### Maximum shift of a host atom and gap between filled and empty levels for a set of oxygen vacancies in crystals that contain oxygen

Listed here are the maximum shift of a host atom and gap between filled and empty levels of 12 oxygen vacancies in crystals that contain oxygen. All values were obtained from r2SCAN calculations run in the unnamed plane-wave code.

| crystal | crystal structure | defect | max. shift of a host atom (Å) | gap between filled and empty levels (eV) |
|---|---|---|---|---|
| MgZnSiO4 | Imma | O vacancy (next to 1 Mg, 2 Si and 1 Zn), cell of 27 atoms | 0.707 | 2.532 |
| ZnCdC2O6 | R-3 | O vacancy, cell of 39 atoms | 0.533 | 3.409 |
| Mg2ZnCdO4 | Cm | O vacancy (site 2 of 8), cell of 31 atoms | 0.496 | 1.637 |
| NaInW2O8 | P2 | O vacancy (site 4 of 4), cell of 23 atoms | 0.409 | 2.243 |
| Na3LiAl4O8 | C2 | O vacancy (site 3 of 4), cell of 31 atoms | 0.400 | 3.292 |
| Zn5CdO6 | P3m1 | O vacancy (site 6 of 6), cell of 35 atoms | 0.316 | 0.606 |
| Ti3GeO8 | C2/m | O vacancy (site 1 of 3), cell of 47 atoms | 0.311 | 1.290 |
| MgZn4O5 | I-4 | O vacancy (next to 4 Zn), cell of 39 atoms | 0.213 | 2.156 |
| Na6MgO4 | P6_3mc | O vacancy (6-fold site), cell of 43 atoms | 0.209 | 0.860 |
| Mg2Zn5O7 | R3m | O vacancy (site 6 of 7), cell of 41 atoms | 0.177 | 1.174 |
| La2O3 | Ia-3 | O vacancy, cell of 39 atoms | 0.175 | 0.590 |
| W4S3O5 | – | O vacancy (site 4 of 4), sheet, cell of 35 atoms | 0.062 | 0.984 |

- Of all entries, the O vacancy in MgZnSiO4 has the largest maximum shift of a host atom, at 0.707 Å, while the O vacancy in W4S3O5 has the smallest maximum shift of a host atom, at 0.062 Å.
- Maximum shift of a host atom and gap between filled and empty levels follow each other loosely: the crystals with a larger maximum shift of a host atom are mostly those with a larger gap between filled and empty levels.
- Exceptions exist, such as the O vacancy in Zn5CdO6 compared with the O vacancy in Mg2Zn5O7. The maximum shift of a host atom of the O vacancy in Zn5CdO6 (0.316 Å) is larger than that of the O vacancy in Mg2Zn5O7 (0.177 Å), but its gap between filled and empty levels (0.606 eV) is smaller than 1.174 eV.
- Although the maximum shift of a host atom is nearly equal for the O vacancy in MgZn4O5 (0.213 Å) and the O vacancy in Na6MgO4 (0.209 Å), their gap between filled and empty levels differs clearly: 2.156 eV against 0.860 eV.